**Computed mean nearest-neighbour distance and lattice parameter c of crystals of space group P3m1 that contain chlorine**

This log entry collects the mean nearest-neighbour distance and lattice parameter c of 10 crystals of space group P3m1 that contain chlorine, calculated at the MACE-MPA-0 level in MACE. The mean atomic mass is not a calculated result but follows directly from the formula.

| crystal | mean nearest-neighbour distance (Å) | c (Å) | mean atomic mass (u) |
|---|---|---|---|
| CdHgPCl | 2.58 | 7.04 | 94.86 |
| CdHgAsCl | 2.63 | 7.16 | 105.84 |
| LiCrAsCl | 2.51 | 6.46 | 42.33 |
| NaAuCl2 | 2.59 | 6.94 | 72.72 |
| CdHgSbCl | 2.71 | 7.05 | 117.55 |
| Cu2AsCl | 2.32 | 7.16 | 59.37 |
| NaCuCl2 | 2.45 | 6.91 | 39.36 |
| Cd2AsCl | 2.65 | 7.42 | 83.80 |
| Mn2AsCl | 2.47 | 6.96 | 55.06 |
| Hg2AsCl | 2.67 | 7.26 | 127.89 |

Range of lattice parameter c: from 6.46 Å for LiCrAsCl up to 7.42 Å for Cd2AsCl. There is a general tendency for a higher mean atomic mass to come with a larger lattice parameter c. An exception is CdHgSbCl against Cd2AsCl. Its mean atomic mass is higher (117.55 u against 83.80 u), yet its lattice parameter c is smaller (7.05 Å against 7.42 Å). Averaged over the 4 crystals that contain cadmium, the lattice parameter c is 7.17 Å. The remaining crystals average 6.95 Å.